This table gathers maximum shift of a host atom and outward shift of the neighbours for 10 point defects in crystals that contain silicon. All of them came from PET-OMat-S calculations run in UPET.

| crystal | crystal structure | defect | max. shift of a host atom (Å) | mean outward shift of neighbours (Å) |
|---|---|---|---|---|
| WMoSi2 | P-6m2 | Si vacancy, cell of 35 atoms | 0.09 | −0.005 |
| Mg4SiGe | R-3m | Ge-on-Mg antisite (next to 3 Ge and 1 Si), +1.6% biaxial strain in the (0001) plane, cell of 24 atoms | 0.04 | 0.026 |
| Si7C | Amm2 | Si-on-C antisite, cell of 32 atoms | 0.32 | 0.316 |
| MoSi2C3 | P3m1 | C-on-Mo antisite (site 1 of 2), cell of 48 atoms | 0.67 | −0.426 |
| SiC | zinc blende | Si vacancy, cell of 53 atoms | 0.17 | 0.166 |
| ZrHfTi2Si8 | C222 | Ti vacancy, cell of 35 atoms | 0.10 | −0.013 |
| Si3N4 | I-43d | Si vacancy, cell of 27 atoms | 0.18 | 0.159 |
| NaAlSi | P4/nmm | Al vacancy, cell of 23 atoms | 0.08 | 0.006 |
| NiSi2 | I4/mmm | Ni-on-Si antisite, −0.75% biaxial strain in the (001) plane, cell of 24 atoms | 0.12 | 0.101 |
| Si5SnC6 | P3m1 | C-on-Si antisite (site 1 of 5), cell of 36 atoms | 0.23 | −0.228 |

The largest maximum shift of a host atom belonged to the C-on-Mo antisite in MoSi2C3 (0.67 Å), the smallest to the Ge-on-Mg antisite in Mg4SiGe (0.04 Å). The maximum shifts of a host atom did not follow the outward shifts of the neighbours in any evident way. For the 4 crystals that contain carbon, the average maximum shift of a host atom was 0.35 Å. The remaining crystals averaged 0.10 Å.